## Crystals that contain nitrogen: mean nearest-neighbour distance and basal-plane lattice thermal conductivity at 300 K

We look at 9 crystals that contain nitrogen. The table gives their mean nearest-neighbour distance and basal-plane lattice thermal conductivity at 300 K. The values were calculated in UPET 0.3.1 with PET-OMat-S+D3(BJ).

| crystal | mean nearest-neighbour distance (Å) | basal-plane lattice thermal conductivity at 300 K (W/(m K)) |
|---|---|---|
| CaMg2N2 (P-3m1) | 2.2037 | 17.49 |
| Al2GaN3 (P-3m1) | 2.0401 | 20.60 |
| MoN2 (P6_3/mmc) | 1.6148 | 167.99 |
| Al5GaN6 (P3m1) | 1.8971 | 164.30 |
| AlBN2 (R3m) | 1.6413 | 26.79 |
| Ga7InN8 (P3m1) | 1.9637 | 87.83 |
| Al2InN3 (I-4m2) | 1.9461 | 109.46 |
| Sc2GaN3 (P-3m1) | 2.1914 | 12.07 |
| YScN2 (P-4m2) | 2.1579 | 49.61 |

Crystals with a higher basal-plane lattice thermal conductivity at 300 K mostly have a smaller mean nearest-neighbour distance. Not every pair follows the trend. Take Ga7InN8 and AlBN2, with a basal-plane lattice thermal conductivity at 300 K of 87.83 W/(m K) and 26.79 W/(m K). The mean nearest-neighbour distance values are 1.9637 Å and 1.6413 Å. So the mean nearest-neighbour distance of Ga7InN8 is larger, against the trend.